### Minimum direct gaps in crystals of space group P6_3mc

We use GPAW to calculate, with RPBE, the minimum direct gaps of 9 crystals of space group P6_3mc. The table collects the results. The calculations start from crystal structures that PBE has already relaxed. Unlike the other columns, the mean atomic mass is not a calculated result but follows from the formula.

| crystal | mean atomic mass (u) | minimum direct gap (eV) |
|---|---|---|
| AlGa2As3 | 65 | 0.663 |
| SnC | 65 | 0.708 |
| ZrSiC2 | 36 | 0.715 |
| HfC | 95 | 0.899 |
| TiSiC2 | 25 | 1.047 |
| HfSiC2 | 58 | 1.117 |
| SiSnC2 | 43 | 2.379 |
| SiC | 20 | 2.926 |
| Mg2SiO4 | 20 | 2.957 |

Where the minimum direct gap is larger, the mean atomic mass tends to be lower. The tendency fails for HfSiC2 against ZrSiC2: the minimum direct gap of HfSiC2 is larger (1.117 eV versus 0.715 eV), and still its mean atomic mass is higher (58 u versus 36 u). We find a further counterexample in SiSnC2 and TiSiC2. The minimum direct gap of SiSnC2 is larger (2.379 eV compared with 1.047 eV), but the mean atomic mass of SiSnC2 is higher than that of TiSiC2, at 43 u against 25 u. The series TiSiC2 1.047 eV, ZrSiC2 0.715 eV, HfSiC2 1.117 eV changes one element down a group, and the minimum direct gap goes up at some steps and down at others.